# Films with (010) faces: calculated surface energy, electron affinity, band gap and ionisation energy

For 7 films with (010) faces, the surface energy, electron affinity, band gap and ionisation energy were determined by calculation. The method was r2SCAN and the code was the unnamed code.

| crystal | crystal structure | film | surface energy (J/m²) | electron affinity (eV) | band gap (eV) | ionisation energy (eV) |
|---|---|---|---|---|---|---|
| ZrGeO4(010) | Cmmm | 16.9 Å | 1.286 | 5.9 | 1.573 | 7.4 |
| InCdAgSe3(010) | Cm | 8.5 Å | 0.323 | 4.3 | 1.476 | 5.8 |
| Zr3HfO8(010) | Immm | 10.4 Å | 1.259 | 4.2 | 3.041 | 7.2 |
| Cd2HgSeS2(010) | Cm | 4.1 Å | 0.294 | 3.9 | 2.045 | 6.0 |
| TlAgSe(010) | Pnma | 6.9 Å | 0.291 | 3.7 | 1.152 | 4.9 |
| Mg3Zn2O5(010) | Immm | 6.4 Å | 0.990 | 2.3 | 3.018 | 5.3 |
| KClO3(010) | P2_1/m | 11.2 Å | 0.235 | 1.3 | 5.672 | 7.0 |

ZrGeO4(010) shows the largest electron affinity of the set (5.9 eV). At the other end lies KClO3(010), with 1.3 eV. In broad terms, the surface energy tends to be higher where the electron affinity is larger. One exception is Cd2HgSeS2(010) relative to Mg3Zn2O5(010). The electron affinity is 3.9 eV for Cd2HgSeS2(010) and 2.3 eV for Mg3Zn2O5(010), but the surface energy of Cd2HgSeS2(010), 0.294 J/m², is lower than the 0.990 J/m² of Mg3Zn2O5(010).